Below are 11 crystals of space group R3m with their effective hole mass, volume per atom and minimum direct gap, each calculated with PBEsol using VASP. Calculations of this kind do not show whether all of these crystals can be made. Some of them exist only on paper.

| crystal | hole mass (mₑ) | volume per atom (Å³) | minimum direct gap (eV) |
|---|---|---|---|
| Cs2TeBr3Cl3 | 1.738 | 33.86 | 2.478 |
| AgCNO | 1.197 | 14.58 | 1.698 |
| TiSi6C7 | 0.813 | 10.69 | 1.408 |
| Zn5CdS6 | 0.546 | 20.09 | 1.562 |
| YAgSO | 0.518 | 16.96 | 1.123 |
| Mg5Te4Se | 0.463 | 31.86 | 1.925 |
| NaBiPI | 0.444 | 28.67 | 1.374 |
| Mg6CdTe4Se3 | 0.361 | 30.29 | 1.178 |
| LiSbS2 | 0.281 | 24.46 | 1.442 |
| Al4As3P | 0.264 | 22.29 | 1.997 |
| Al4In3As4P3 | 0.231 | 23.97 | 0.800 |

Sorting the crystals by volume per atom does not put them in any recognizable order of minimum direct gap. The volume per atom is largest for Cs2TeBr3Cl3, with 33.86 Å³, and smallest for TiSi6C7, with 10.69 Å³. Averaged over the 3 crystals that contain tellurium, the volume per atom is 32.00 Å³. For the rest of the table it is 20.21 Å³.